Calculated density and volume per atom for crystals of space group P4/mmm

The following table covers 9 crystals of space group P4/mmm and gives their density and volume per atom as calculated with PBE in VASP 6.6.1. The formula alone sets the mean atomic mass, so this column is not a calculated result. Volumes from PBE usually come out slightly larger than measured, which makes the densities slightly too low.

```
crystal     density (g/cm³)  volume per atom (Å³)  mean atomic mass (u)
Sm4TaI                7.406                 33.98                   152
Al3Co2Ru              6.742                 12.31                    50
MoGe                  9.148                 15.30                    84
Y2MgC2                3.099                 24.23                    45
Cd4SeS3               6.132                 21.15                    78
CsZn4Mo               4.933                 27.51                    82
TiTe2                 5.252                 31.94                   101
In2Hg2IBr3            4.458                 46.44                   125
Nb2GaP3               3.526                 27.35                    58
```

Crystals with a larger volume per atom mostly have a higher mean atomic mass as well. Nb2GaP3 and MoGe go the other way. Nb2GaP3 has the larger volume per atom, 27.35 Å³ against 15.30 Å³, and still its mean atomic mass is lower, 58 u against 84 u. At 46.44 Å³, the volume per atom of In2Hg2IBr3 is the largest in the set. Al3Co2Ru has the smallest, 12.31 Å³.